### Computed values for films that contain tungsten: surface energy and mean nearest-neighbour distance

The table lists the surface energy and mean nearest-neighbour distance of 14 films that contain tungsten. The values were calculated with PBE in SIESTA 5.4.2.

```json
[
  {"crystal": "BaWO4(110)", "crystal structure": "I4_1/amd", "film": "8.5 Å", "surface energy (J/m²)": 0.46, "mean nearest-neighbour distance (Å)": 1.9484},
  {"crystal": "IrWO4(100)", "crystal structure": "P-42_1m", "film": "9.2 Å", "surface energy (J/m²)": 1.14, "mean nearest-neighbour distance (Å)": 1.9195},
  {"crystal": "NbWO4(100)", "crystal structure": "Cmmm", "film": "7.0 Å", "surface energy (J/m²)": 1.34, "mean nearest-neighbour distance (Å)": 1.9513},
  {"crystal": "WN(11-20)", "crystal structure": "WC type", "film": "14.4 Å", "surface energy (J/m²)": 1.87, "mean nearest-neighbour distance (Å)": 2.1665},
  {"crystal": "WP(110)", "crystal structure": "I4_1md", "film": "3.4 Å", "surface energy (J/m²)": 2.00, "mean nearest-neighbour distance (Å)": 2.4105},
  {"crystal": "Rh3W(0001)", "crystal structure": "P6_3/mmc", "film": "10.8 Å", "surface energy (J/m²)": 2.56, "mean nearest-neighbour distance (Å)": 2.6250},
  {"crystal": "WMoN(110)", "crystal structure": "I4_1md", "film": "4.5 Å", "surface energy (J/m²)": 2.86, "mean nearest-neighbour distance (Å)": 1.9862},
  {"crystal": "NbWMo(010)", "crystal structure": "Fmm2", "film": "9.1 Å", "surface energy (J/m²)": 2.89, "mean nearest-neighbour distance (Å)": 2.7294},
  {"crystal": "Ni4W(001)", "crystal structure": "I4/m", "film": "3.6 Å", "surface energy (J/m²)": 3.03, "mean nearest-neighbour distance (Å)": 2.4114},
  {"crystal": "WMo(010)", "crystal structure": "Cmmm", "film": "11.2 Å", "surface energy (J/m²)": 3.19, "mean nearest-neighbour distance (Å)": 2.6901},
  {"crystal": "TaW2(001)", "crystal structure": "Fmmm", "film": "6.7 Å", "surface energy (J/m²)": 3.50, "mean nearest-neighbour distance (Å)": 2.7656},
  {"crystal": "W3Mo2(100)", "crystal structure": "C2/m", "film": "19.5 Å", "surface energy (J/m²)": 3.53, "mean nearest-neighbour distance (Å)": 2.6805},
  {"crystal": "TaWMo(100)", "crystal structure": "Fmm2", "film": "4.7 Å", "surface energy (J/m²)": 3.65, "mean nearest-neighbour distance (Å)": 2.5542},
  {"crystal": "W2Mo(001)", "crystal structure": "I4/mmm", "film": "4.7 Å", "surface energy (J/m²)": 4.39, "mean nearest-neighbour distance (Å)": 2.6738}
]
```

The table shows a tendency. The larger the mean nearest-neighbour distance, the higher the surface energy, in most cases. NbWMo(010) goes against this tendency when set beside TaWMo(100). Its mean nearest-neighbour distance is larger (2.7294 Å against 2.5542 Å). Its surface energy is lower (2.89 J/m² against 3.65 J/m²). TaW2(001) and W2Mo(001) likewise depart from the pattern. Although TaW2(001) has a larger mean nearest-neighbour distance (2.7656 Å versus 2.6738 Å), its surface energy is lower (3.50 J/m² versus 4.39 J/m²). The mean nearest-neighbour distance of TaW2(001) is 2.7656 Å. This is the largest value in the table. The mean nearest-neighbour distance of IrWO4(100) is the smallest, at 1.9195 Å.